### Crystals of space group P4mm that contain platinum: lattice parameter a and elastic constant C44

What we had here were 10 crystals of space group P4mm that contain platinum, and for each of them we calculated the lattice parameter a and elastic constant C44 with EAM, using LAMMPS.

```json
[
  {"crystal": "Fe6Co6NiPt", "a (Å)": 2.843, "C44 (GPa)": 124},
  {"crystal": "Fe2Co2NiPt", "a (Å)": 2.848, "C44 (GPa)": 123},
  {"crystal": "Fe5Co4Ni3Pt2", "a (Å)": 2.842, "C44 (GPa)": 120},
  {"crystal": "FeCoNiPt", "a (Å)": 2.638, "C44 (GPa)": 103},
  {"crystal": "Fe2Co2Ni3Pt", "a (Å)": 3.581, "C44 (GPa)": 102},
  {"crystal": "Fe2Co3Pt3", "a (Å)": 3.783, "C44 (GPa)": 99},
  {"crystal": "Fe2Ni3Pt3", "a (Å)": 3.760, "C44 (GPa)": 97},
  {"crystal": "Co3Pd3Pt2", "a (Å)": 3.801, "C44 (GPa)": 93},
  {"crystal": "CoNiPdPt", "a (Å)": 2.665, "C44 (GPa)": 90},
  {"crystal": "Co3NiCu5Pt", "a (Å)": 2.540, "C44 (GPa)": 90}
]
```

Knowing the lattice parameter a of a crystal in this set told us little about its elastic constant C44.